The 9 crystals of space group I4/mcm below are listed with their volume per atom, Debye temperature and effective hole mass, computed by PBEsol in VASP.

| crystal | volume per atom (Å³) | elastic Debye temperature (K) | hole mass (mₑ) |
|---|---|---|---|
| InAgI2 | 31.3 | 125.82 | 0.3 |
| InTlSe2 | 27.2 | 157.57 | 0.4 |
| InTlS2 | 24.8 | 175.56 | 0.5 |
| CsInSe2 | 32.4 | 153.75 | 0.5 |
| KInTe2 | 33.3 | 155.78 | 0.6 |
| RbInTe2 | 35.3 | 142.23 | 0.7 |
| KInSe2 | 27.8 | 187.15 | 0.8 |
| KHBr2 | 27.1 | 168.76 | 1.0 |
| K3CdH5 | 18.2 | 282.66 | 2.0 |

The table shows a broad inverse relation between volume per atom and Debye temperature: a larger volume per atom usually accompanies a lower Debye temperature. Counter to this, KInTe2 combines a larger volume per atom than InAgI2 (33.3 Å³ against 31.3 Å³) with a higher Debye temperature (155.78 K against 125.82 K).